Below are volume per atom, Fermi velocity and density of 8 crystals that contain rhodium. All values were calculated with revTPSS in VASP.

```
crystal     structure  volume per atom (Å³)  mean Fermi velocity (×10⁵ m/s)  density (g/cm³)
RhRu           P4/nmm                  13.6                           5.529           12.460
Al3Rh      Cu3Au type                  14.2                           6.127            5.363
AlCu2Rh        P4/mmm                  12.4                           6.487            8.608
ZrRh        CsCl type                  17.4                           5.617            9.284
Li2InRh         F-43m                  15.1                           7.575            6.366
PtRhSi   half-Heusler                  14.7                           9.158           12.295
MgRh        CsCl type                  14.7                           6.641            7.163
LiGa2Rh       Heusler                  13.4                           8.595            7.748
```

In this set, Fermi velocity does not follow density in any clear way. For RhRu and PtRhSi, density nearly matches (12.460 g/cm³ vs 12.295 g/cm³), but Fermi velocity does not (5.529 ×10⁵ m/s vs 9.158 ×10⁵ m/s). Of all entries, PtRhSi has the highest Fermi velocity, 9.158 ×10⁵ m/s, and RhRu the lowest Fermi velocity, 5.529 ×10⁵ m/s.